## Elastic constant C33, elastic constant C12 and lattice parameter a, computed for crystals of space group P3m1 that contain selenium

The table lists elastic constant C33, elastic constant C12 and lattice parameter a for 8 crystals of space group P3m1 that contain selenium. All values were calculated at the PBEsol level with VASP 6.6.1.

| crystal | C33 (GPa) | C12 (GPa) | a (Å) |
|---|---|---|---|
| Be3Cd3Se5S | 147.39 | 41.33 | 3.89 |
| Zn3Te2Se | 99.53 | 36.89 | 4.19 |
| Zn3CdTe3Se | 97.38 | 36.88 | 4.28 |
| CdHgSeS | 88.36 | 48.30 | 4.24 |
| MgHgTeSe | 71.28 | 36.38 | 4.45 |
| MgCdTeSe | 71.23 | 35.96 | 4.42 |
| Mg3Cd3Te5Se | 64.88 | 33.71 | 4.53 |
| LaYSe3 | 53.86 | 57.87 | 4.68 |

Elastic constant C12 ranges from 33.71 GPa for Mg3Cd3Te5Se to 57.87 GPa for LaYSe3. No clear dependence of elastic constant C12 on lattice parameter a is apparent in these data. For the 5 entries that contain tellurium, the mean elastic constant C12 is 35.96 GPa. It is 49.17 GPa for all other entries.